### Density of states near the Fermi level and work function of films that contain tin

This table lists the density of states near the Fermi level and work function of 6 films that contain tin, which I calculated with rev-vdW-DF2 in CP2K. I took the crystal structures as relaxed with PBE and did not relax them again.

```
crystal         crystal structure                     film  DOS within 0.2 eV of the Fermi level (states/eV per atom)  work function (eV)
CuAuSn2(10-10)              P-3m1                    7.5 Å                                                       0.56                4.34
Si3SnC2(11-20)               P3m1                    3.5 Å                                                       0.40                4.47
AuPdSn8(010)                    –  12 Å, Sn at the surface                                                       0.46                4.16
SnGeSiC(11-20)               P3m1                    5.6 Å                                                       0.37                4.78
AuSn4(001)                   Ccce                    6.7 Å                                                       0.55                4.11
Si2Ge2SnC(100)               Imm2                    5.8 Å                                                       0.30                4.96
```

- I find the largest work function for Si2Ge2SnC(100) (4.96 eV) and the smallest work function for AuSn4(001) (4.11 eV).
- On the whole, a higher density of states near the Fermi level goes with a smaller work function in this table.
- Compare CuAuSn2(10-10) with AuPdSn8(010). With 0.56 states/eV per atom against 0.46 states/eV per atom, CuAuSn2(10-10) has a higher density of states near the Fermi level, yet its work function of 4.34 eV is larger than the 4.16 eV of AuPdSn8(010).
- Averaged over the 3 crystals that contain carbon, the work function is 4.74 eV. For the rest it is 4.20 eV.